### Point defects in crystals that contain molybdenum: maximum atomic spin moment and gap between filled and empty levels

The table lists the maximum atomic spin moment and gap between filled and empty levels of 15 point defects in crystals that contain molybdenum. All values were calculated with PBE in VASP.

| crystal | crystal structure | defect | max. spin moment of an atom (μB) | gap between filled and empty levels (eV) |
|---|---|---|---|---|
| Ba2NiMoO6 | Fm-3m | Ba vacancy, cell of 29 atoms | 1.6 | 0.000 |
| Ca2WMoO8 | I-4 | Y-doped, cell of 24 atoms | 0.3 | 0.000 |
| WMoO6 | P4mm | 16.7% N | 0.4 | 0.000 |
| MoSeS | – | 8.33% P, sheet | 0.2 | 0.074 |
| Li2HfMoO6 | R3 | V-doped, cell of 40 atoms | 0.2 | 0.000 |
| MoSe2 | – | Mo-on-Se antisite, sheet, cell of 36 atoms | 1.6 | 0.243 |
| ZrHf2MoO8 | Amm2 | O vacancy (site 4 of 6), cell of 23 atoms | 2.5 | 0.148 |
| Ba2CaMoO6 | I4/m | Mo vacancy, cell of 39 atoms | 0.8 | 0.029 |
| MoSBr | F-43m | Br-on-Mo antisite, cell of 24 atoms | 0.1 | 0.000 |
| W2MoSeS5 | – | Bi-doped, sheet, cell of 27 atoms | 0.2 | 0.091 |
| TiV2MoO10 | P4mm | N-doped, cell of 28 atoms | 0.6 | 0.000 |
| Mo3Se2S4 | – | I-doped, sheet, cell of 27 atoms | 0.5 | 0.159 |
| V2MoO8 | – | Ti-doped, sheet, cell of 33 atoms | 0.3 | 0.138 |
| Mo2TeSeS2 | – | 25% Fe, sheet | 1.9 | 0.000 |
| W2MoSe3S3 | – | 11.1% I, sheet | 0.6 | 0.343 |

Splitting the table helps here. The 6 crystals that contain selenium average 0.152 eV in gap between filled and empty levels, and the rest average 0.035 eV. The data give no sign of a systematic connection between gap between filled and empty levels and maximum atomic spin moment.